The change in volume per atom and distance to the site's neighbours were calculated for 9 point defects in crystals that contain hafnium. The method is PET-OMat-S. The program is UPET.

<table>
<tr><th>crystal</th><th>crystal structure</th><th>defect</th><th>change in volume (%)</th><th>mean distance to neighbours (Å)</th></tr>
<tr><td>Zr4HfN5</td><td>R-3m</td><td>20% O</td><td>0.2</td><td>2.355</td></tr>
<tr><td>HfO2</td><td>P4_2/nmc</td><td>6.25% Fe</td><td>0.7</td><td>1.927</td></tr>
<tr><td>ZrHf4C5</td><td>R-3m</td><td>6.67% B</td><td>0.7</td><td>2.388</td></tr>
<tr><td>HfC</td><td>P6_3mc</td><td>25% N</td><td>0.8</td><td>2.153</td></tr>
<tr><td>HfMoC</td><td>P31m</td><td>N-doped, cell of 27 atoms</td><td>−0.4</td><td>2.182</td></tr>
<tr><td>ZrHf2Al</td><td>Pmm2</td><td>12.5% Ti</td><td>0.1</td><td>3.107</td></tr>
<tr><td>ZrHfO4</td><td>Pc</td><td>12.5% F</td><td>1.6</td><td>2.250</td></tr>
<tr><td>Hf3CN2</td><td>Immm</td><td>B-doped, cell of 30 atoms</td><td>0.8</td><td>2.300</td></tr>
<tr><td>HfCu2Se3</td><td>C2/m</td><td>I-doped, cell of 24 atoms</td><td>3.7</td><td>2.970</td></tr>
</table>

The largest value of the change in volume per atom is 3.7 %, for I-doped HfCu2Se3. The smallest is −0.4 %, for N-doped HfMoC. No clear tendency connects the distance to the site's neighbours with the change in volume per atom in these crystals.